The following 6 crystals with the Heusler structure that contain mercury were calculated with PET-OMat-S in UPET 0.3.1, and the table gives their minimum optical phonon frequency, elastic constant C12, elastic constant C11 and mean nearest-neighbour distance.

| crystal | min. optical phonon at Γ (cm⁻¹) | C12 (GPa) | C11 (GPa) | mean nearest-neighbour distance (Å) |
|---|---|---|---|---|
| TiCo2Hg | 172 | 138.8 | 187.03 | 2.630 |
| Ac2ZnHg | 59 | 35.2 | 51.47 | 3.454 |
| Eu2AlHg | 62 | 26.7 | 49.18 | 3.337 |
| CuHg2Sn | -56 | 50.4 | 39.56 | 3.075 |
| Ca2HgSb | 69 | 38.0 | 28.89 | 3.322 |
| MgZn2Hg | 83 | 64.8 | 21.79 | 2.884 |

Crystals with a higher elastic constant C12 tend to have a smaller mean nearest-neighbour distance, though not in every case. A counterexample is Ac2ZnHg against Eu2AlHg: its elastic constant C12 is higher (35.2 GPa against 26.7 GPa), but its mean nearest-neighbour distance of 3.454 Å is larger than the 3.337 Å of Eu2AlHg. The mean nearest-neighbour distance ranges from 2.630 Å for TiCo2Hg to 3.454 Å for Ac2ZnHg.

Where the table lists a negative phonon frequency, that frequency is imaginary, and the corresponding structure is not stable in this form.